**Crystals that contain phosphorus: computed volume per atom, formation energy and density of states near the Fermi level**

This memo covers 9 crystals that contain phosphorus. For each one the table gives volume per atom, formation energy and density of states near the Fermi level, as calculated with PBEsol in Quantum ESPRESSO.

```
crystal    structure  volume per atom (Å³)  formation energy (eV/atom)  DOS within 0.2 eV of the Fermi level (states/eV per atom)
CsV2P2        I4/mmm                 22.09                     −0.5413                                                       0.86
InB2As2P        P3m1                 17.04                      0.1377                                                       0.13
MoP         P6_3/mmc                 14.12                     −0.7398                                                       0.43
KTiPI            R3m                 25.80                     −0.8092                                                       0.56
AlSbPN          P3m1                 18.93                     −0.0433                                                       0.28
Au4SiPbP4       Amm2                 19.81                     −0.0308                                                       0.27
ZnGeAsP         P3m1                 21.16                     −0.1126                                                       0.11
AlSbP2           R3m                 25.28                     −0.0261                                                       0.15
Ni2P           P-62m                 10.76                     −0.5503                                                       0.60
```

For formation energy, the range runs from −0.8092 eV/atom for KTiPI up to 0.1377 eV/atom for InB2As2P. Sorting by density of states near the Fermi level mostly sorts by formation energy in reverse: crystals with a higher density of states near the Fermi level generally show a lower formation energy. CsV2P2 goes against this: its density of states near the Fermi level is higher than that of MoP (0.86 states/eV per atom against 0.43 states/eV per atom), yet its formation energy is higher (−0.5413 eV/atom against −0.7398 eV/atom).